Calculated values of mean nearest-neighbour distance, formation energy and band gap for crystals that contain lithium

We calculated the mean nearest-neighbour distance, formation energy and band gap of 14 crystals that contain lithium with PBE, using Quantum ESPRESSO, and collect the results in the table below.

\begin{tabular}{lrrrr}
\hline
crystal & structure & mean nearest-neighbour distance (Å) & formation energy (eV/atom) & band gap (eV) \\
\hline
LiMg2 & P6\_3/mmc & 3.0599 & -0.037 & 0.00 \\
LiCd & WC type & 2.9884 & -0.171 & 0.00 \\
LiCuPd2 & Heusler & 2.6007 & -0.296 & 0.00 \\
Ba2NaLiPd2H6 & P-3m1 & 2.0436 & -0.439 & 1.38 \\
K2LiAs & Cmcm & 2.9532 & -0.466 & 0.67 \\
LiSc2Pt & Heusler & 2.8600 & -0.729 & 0.00 \\
Li3AuCl4 & I4/mmm & 2.5787 & -1.328 & 0.00 \\
Li4WO4 & I4/m & 1.9213 & -1.941 & 0.00 \\
Li8V2SbAsO12 & C2 & 2.0042 & -1.943 & 0.00 \\
K3LiCr2O8 & P-3m1 & 1.9314 & -2.038 & 2.88 \\
Li2ZnSiGeO6 & P2 & 1.7555 & -2.050 & 3.47 \\
RbLiTa2O6 & Amm2 & 2.0233 & -2.591 & 2.56 \\
NaLiTa2O6 & Cmmm & 2.0857 & -2.628 & 2.38 \\
NaLiZr4O8 & F-43m & 2.1673 & -2.902 & 0.00 \\
\hline
\end{tabular}

- Of all entries, the mean nearest-neighbour distance is largest for LiMg2, at 3.0599 Å, and smallest for Li2ZnSiGeO6, at 1.7555 Å.
- The formation energy and the mean nearest-neighbour distance are positively correlated: where the formation energy is higher, the mean nearest-neighbour distance is usually larger too.
- Comparing Li4WO4 and NaLiZr4O8 shows a deviation from this behaviour, since Li4WO4 combines a higher formation energy (−1.941 eV/atom against −2.902 eV/atom) with a mean nearest-neighbour distance that is smaller (1.9213 Å against 2.1673 Å).
- A similar inversion also appears for Ba2NaLiPd2H6 relative to Li3AuCl4: its formation energy is higher (−0.439 eV/atom against −1.328 eV/atom), while its mean nearest-neighbour distance of 2.0436 Å is smaller than the value of 2.5787 Å obtained for Li3AuCl4.